For 8 films with (111) faces that contain fluorine, the electron affinity, band gap and ionisation energy given below were calculated with HSE06@PBE using GPAW 26.7.0. A relaxation with PBE preceded these calculations and fixed the structures.

| crystal | crystal structure | film | electron affinity (eV) | band gap (eV) | ionisation energy (eV) |
|---|---|---|---|---|---|
| Cd3H2F4(111) | – | 10 Å, H at the surface | 3.1 | 3.3 | 6.4 |
| Ca2HF3(111) | – | 13 Å, H at the surface | 1.1 | 5.7 | 6.8 |
| Si4F(111) | – | 13 Å, H-capped, F at the surface | 5.4 | 1.5 | 6.9 |
| PbF2(111) | fluorite | 6.9 Å | 2.0 | 5.8 | 7.8 |
| Cd3Br2F4(111) | – | 10 Å, Br at the surface | 4.8 | 3.1 | 7.9 |
| SrF2(111) | fluorite | 16.9 Å | 1.1 | 8.4 | 9.5 |
| CaF2(111) | fluorite | 15.9 Å | 1.2 | 8.7 | 9.9 |
| CdF2(111) | fluorite | 19.0 Å | 5.0 | 5.0 | 10.0 |

Crystals with a larger electron affinity mostly have a smaller band gap. For CaF2(111) and Ca2HF3(111), the electron affinity is 1.2 eV and 1.1 eV, and the band gap is 8.7 eV and 5.7 eV. Here the crystal with the larger electron affinity has the larger band gap, against the tendency.